Crystals of space group I2_12_12_1: band gap and mean nearest-neighbour distance

Here are the band gap and mean nearest-neighbour distance for 6 crystals of space group I2_12_12_1. All values were calculated with PBE, using SIESTA 5.4.2.

```
crystal  band gap (eV)  mean nearest-neighbour distance (Å)
LiGaSeS           2.40                               2.3948
GaAgSeS           0.64                               2.4247
GaCuSeS           0.38                               2.3556
InAgTeS           0.28                               2.6438
CdCO              0.17                               1.7039
GaAuSeS           0.00                               2.4112
```

Of all the crystals here, LiGaSeS has the largest band gap (2.40 eV), while GaAuSeS has the smallest (0.00 eV). In this table, the band gap and the mean nearest-neighbour distance are not related in any clear way. No uniform trend of the band gap accompanies the steps down the group in GaCuSeS 0.38 eV, GaAgSeS 0.64 eV, GaAuSeS 0.00 eV.